Table of band gap, ionisation energy and electron affinity for films with (111) faces

The table lists the band gap, ionisation energy and electron affinity of 6 films with (111) faces. All values were calculated with WC in GPAW 26.7.0. The structures used here come from an earlier relaxation with PBEsol.

| crystal | crystal structure | film | band gap (eV) | ionisation energy (eV) | electron affinity (eV) |
|---|---|---|---|---|---|
| Ge4H(111) | – | 13 Å, H-capped, H at the surface | 0.348 | 4.25 | 3.9 |
| Ge(111) | diamond | 19.7 Å, H-capped | 0.219 | 4.30 | 4.1 |
| Ge4Br(111) | – | 13 Å, H-capped, Br at the surface | 0.173 | 5.06 | 4.9 |
| Ge4Cl(111) | – | 13 Å, H-capped, Cl at the surface | 0.212 | 5.52 | 5.3 |
| Ge4F(111) | – | 13 Å, H-capped, F at the surface | 0.189 | 6.89 | 6.7 |
| Si(111) | diamond | 9.4 Å, H-capped | 1.107 | 4.70 | 3.6 |

The band gap is largest for Si(111), at 1.107 eV. It is smallest for Ge4Br(111), at 0.173 eV. The band gap and the electron affinity tend to move in opposite directions. A crystal with a larger band gap usually has a smaller electron affinity. Ge4Cl(111) does not fit the trend when compared with Ge4Br(111). It has the larger band gap of the two (0.212 eV and 0.173 eV). However, its electron affinity is larger (5.3 eV and 4.9 eV).